**Table of maximum atomic spin moments for crystals that contain cadmium**

For 13 crystals that contain cadmium, maximum atomic spin moments were calculated with LDA (VWN) using FLEUR MaX-R8.1 and are tabulated below. Before these calculations, each structure was relaxed with PBEsol. The mean atomic mass is not calculated but follows from the formula.

| crystal | structure | max. spin moment of an atom (μB) | mean atomic mass (u) |
|---|---|---|---|
| CdCu2SnO4 | P-3m1 | 0.00 | 52.8 |
| CeCdPd | P-62m | 0.51 | 119.6 |
| CdNiO2 | R-3m | 1.45 | 50.8 |
| CdCoO2 | R-3m | 2.55 | 50.8 |
| Cr2CdSe4 | spinel | 2.82 | 76.0 |
| MgCr4CdSe8 | F-43m | 2.83 | 69.7 |
| MnCdTe2 | Cm | 4.09 | 105.6 |
| SmCdPd | P-62m | 5.61 | 123.1 |
| EuCdCuPd | F-43m | 6.59 | 108.6 |
| Eu2ZnCd | P4/mmm | 6.75 | 120.4 |
| EuCd2As2 | P-3m1 | 6.75 | 105.3 |
| EuCd2Ag3 | Cmmm | 6.76 | 116.7 |
| EuInCdSb2 | P3m1 | 6.78 | 124.5 |

Crystals with a larger maximum atomic spin moment mostly have a higher mean atomic mass. Compared with CeCdPd, MgCr4CdSe8 has the larger maximum atomic spin moment (2.83 μB against 0.51 μB), yet its mean atomic mass of 69.7 u is lower than the 119.6 u of CeCdPd.

Another exception: EuCd2Ag3 exceeds SmCdPd in maximum atomic spin moment (6.76 μB against 5.61 μB), while its mean atomic mass of 116.7 u is lower than the 123.1 u of SmCdPd. The maximum atomic spin moment ranges from 0.00 μB for CdCu2SnO4 to 6.78 μB for EuInCdSb2. The 5 crystals that contain europium have a mean maximum atomic spin moment of 6.73 μB, the others one of 2.48 μB. The calculations leave open whether every crystal here can be made. Some exist only on paper.